The ionisation energy, electron affinity and band gap of 7 films that contain silicon follow. They were calculated with GPAW, using revPBE. A relaxation with PBEsol preceded these calculations.

```
crystal         crystal structure             film  ionisation energy (eV)  electron affinity (eV)  band gap (eV)
SiO2(100)                  rutile            6.3 Å                    8.43                   3.713          4.719
Al2SiGeO7(010)                 Cm           11.8 Å                    6.97                   3.897          3.069
SiGeN2O(001)                 P2_1           19.3 Å                    6.19                   3.322          2.864
Si2GeSn(11-20)                R3m  6.1 Å, H-capped                    4.66                   3.115          1.546
Si3GeSn2(100)                Imm2  4.1 Å, H-capped                    4.80                   3.336          1.467
Si2GeN4(010)               P2_1/m            7.4 Å                    5.70                   4.574          1.127
CdSiP2(11-20)                 R3m            7.8 Å                    4.99                   4.457          0.534
```

As a rule, the band gap is larger where the ionisation energy is higher. The rule is not strict. Compare Si2GeN4(010) and Si2GeSn(11-20). The ionisation energy of Si2GeN4(010) is higher: 5.70 eV against 4.66 eV. But its band gap is smaller: 1.127 eV against 1.546 eV. The ionisation energy ranges from 4.66 eV for Si2GeSn(11-20) to 8.43 eV for SiO2(100). The mean ionisation energy is 7.20 eV for the 3 crystals that contain oxygen, and 5.04 eV for the rest.